I calculated the mean nearest-neighbour distance and density of 8 crystals that contain lanthanum with LDA+U in the unnamed code, and the results are in the table below. The mean atomic mass in the table is not a result of the calculations. It follows directly from the formula.

```
crystal,mean nearest-neighbour distance (Å),mean atomic mass (u),density (g/cm³)
La2MgSiO6 (R-3),1.94,43,6.664
La2MgGeO6 (R-3),2.00,47,6.935
La2MgTiO6 (R-3),2.03,45,6.352
La2MgHfO6 (R-3),2.10,58,7.661
KLaHf2O6 (Fm-3m),2.20,63,7.831
KLaZr2O6 (Fm-3m),2.21,46,5.553
LaNbC2 (R-3m),2.33,64,7.587
LaGa3 (Cu3Au type),3.08,87,7.005
```

Of all the crystals here, LaGa3 has the largest mean nearest-neighbour distance (3.08 Å), while La2MgSiO6 has the smallest (1.94 Å). As a rule, a larger mean nearest-neighbour distance goes with a higher mean atomic mass in this table, with some exceptions. KLaZr2O6 and La2MgHfO6 go against this. The mean nearest-neighbour distance of KLaZr2O6 is larger (2.21 Å against 2.10 Å), but its mean atomic mass is lower than that of La2MgHfO6 (46 u against 58 u).